This exercise uses 15 crystals of three elements. Their density, elastic constant C44, elastic constant C11 and bulk modulus come from calculations with PBE in VASP.

| crystal | density (g/cm³) | C44 (GPa) | C11 (GPa) | bulk modulus (GPa) |
|---|---|---|---|---|
| Na3LiI4 (P-43m) | 2.9 | 3.54 | 13.34 | 11.57 |
| Na3LiCl4 (P-43m) | 1.6 | 6.53 | 21.21 | 18.49 |
| KSrCl3 (P4/mbm) | 2.3 | 7.58 | 26.76 | 20.74 |
| Cd2SeS (P3m1) | 5.0 | 13.34 | 70.81 | 48.82 |
| NaLiS (P6_3/mmc) | 1.9 | 22.41 | 81.22 | 32.26 |
| SnSO (P2_13) | 5.7 | 15.07 | 103.32 | 92.98 |
| Mg4ZnSe5 (I4/m) | 4.5 | 42.24 | 113.86 | 62.69 |
| LiPd2Sb (Heusler) | 8.8 | 52.85 | 121.61 | 106.41 |
| In2Cd2O5 (P6_3/mmc) | 6.4 | 23.19 | 157.63 | 116.47 |
| ScNiSb (half-Heusler) | 6.5 | 64.41 | 194.16 | 103.23 |
| AlBP2 (P-4m2) | 2.6 | 89.13 | 216.31 | 109.88 |
| ZnSnO3 (R32) | 6.5 | 46.80 | 246.75 | 151.78 |
| GeSnO4 (I4_1/a) | 6.5 | 23.83 | 335.10 | 159.24 |
| TaZnO3 (cubic perovskite) | 7.7 | 34.57 | 396.80 | 200.27 |
| VAlFe2 (Heusler) | 6.8 | 135.59 | 408.79 | 219.30 |

The elastic constant C44 ranges from 3.54 GPa for Na3LiI4 to 135.59 GPa for VAlFe2. There is a trend. A higher elastic constant C11 tends to go with a higher elastic constant C44. Not every pair follows the trend. Take GeSnO4 and LiPd2Sb, with an elastic constant C11 of 335.10 GPa and 121.61 GPa. The elastic constant C44 values are 23.83 GPa and 52.85 GPa. So the elastic constant C44 of GeSnO4 is lower, against the trend. Likewise, TaZnO3 does not follow the trend when set beside ScNiSb. It has a higher elastic constant C11 (396.80 GPa against 194.16 GPa). Yet its elastic constant C44 is lower (34.57 GPa against 64.41 GPa). 3 crystals in the table contain sodium. Their mean elastic constant C44 is 10.83 GPa. The other crystals have a mean elastic constant C44 of 45.72 GPa. Measured volumes are usually slightly smaller than those from PBE. For this reason the calculated densities are slightly too low.